## Results for point defects in crystals that contain hafnium: gap between filled and empty levels and change in volume per atom

For 18 point defects in crystals that contain hafnium, the table gives the gap between filled and empty levels and change in volume per atom as calculated with r2SCAN. The calculations were run in the unnamed plane-wave code.

```
crystal	crystal structure	defect	gap between filled and empty levels (eV)	change in volume (%)
ZrHfO4	P-4m2	12.5% Y	0.00	1.05
HfTe2	Fd-3m	Ti-doped, cell of 48 atoms	0.00	-0.88
Hf2AlPt2Sb	I-42d	Y-doped, cell of 24 atoms	0.00	1.71
BaSrHfTiO6	F-43m	La-doped, cell of 40 atoms	0.00	-0.52
Ba2ZrHfO6	P4/mmm	4.17% F	0.00	0.47
HfTi2Pt4Sb4	I-42m	Ta-doped, cell of 44 atoms	0.00	0.36
ZrHf2Ni4Sb4	I-42m	Rh-doped, cell of 44 atoms	0.00	0.83
BaSrHf2O6	Imm2	4.17% F	0.00	0.51
HfW2O8	P-3m1	Ta-doped, cell of 33 atoms	0.00	0.65
HfMoAs4	Cm	Sb-doped, cell of 36 atoms	0.16	0.94
Zr3HfO8	Pmm2	Ta-doped, cell of 24 atoms	0.16	-0.32
ZrHfSi2O8	I-4m2	B-doped, cell of 48 atoms	0.30	-1.20
HfO2	Pca2_1	12.5% H	0.40	-0.70
SrHfTiPbO6	Pmm2	Ni-doped, cell of 40 atoms	0.61	-3.83
Hf3N4	I-43d	Ti-doped, cell of 28 atoms	1.12	-0.89
HfSiO4	I4_1/amd	W-doped, cell of 48 atoms	1.27	2.31
Zr2HfTiO8	P2	S-doped, cell of 48 atoms	2.83	1.11
HfNF	half-Heusler	Zr-doped, cell of 48 atoms	4.20	0.14
```

The two ends of the change in volume per atom column are W-doped HfSiO4, whose value of 2.31 % is the largest, and Ni-doped SrHfTiPbO6, whose value of −3.83 % is the smallest. Knowing the change in volume per atom of a crystal in this set says little about its gap between filled and empty levels. Among the crystals, 3 contain strontium. Their mean change in volume per atom is −1.28 %, compared with 0.37 % for the remaining ones.